## Values of transverse speed of sound and longitudinal speed of sound in a set of crystals that contain indium

We calculated the transverse speed of sound and longitudinal speed of sound of 11 crystals that contain indium with MACE-MPA-0, using MACE 0.3.16, and list them in the following table.

\begin{tabular}{lrr}
\hline
crystal & transverse speed of sound (km/s) & longitudinal speed of sound (km/s) \\
\hline
Li3GaIn2O6 (C2/m) & 3.059 & 5.5 \\
Al3InS6 (R3) & 3.336 & 6.4 \\
Na5InSe4 (P2\_1/m) & 1.643 & 3.1 \\
AlInAg2O4 (P-31m) & 2.833 & 5.5 \\
Ga2In2SiO8 (C2/m) & 3.329 & 6.4 \\
InAu2 (I4/mmm) & 1.066 & 2.8 \\
In2Ni3Cu (P-6m2) & 2.319 & 4.4 \\
Al3InN4 (P-43m) & 4.726 & 8.5 \\
Sc5InN6 (P-6m2) & 4.080 & 7.7 \\
Ga2In2SbP3 (Amm2) & 2.428 & 4.6 \\
In2CdS4 (I-4) & 2.025 & 3.6 \\
\hline
\end{tabular}

Al3InN4 has the highest transverse speed of sound (4.726 km/s) and InAu2 the lowest transverse speed of sound (1.066 km/s). Crystals with a higher transverse speed of sound tend to have a higher longitudinal speed of sound as well.

Calculations of this kind do not show whether all of these crystals can be made. Some of them exist only on paper.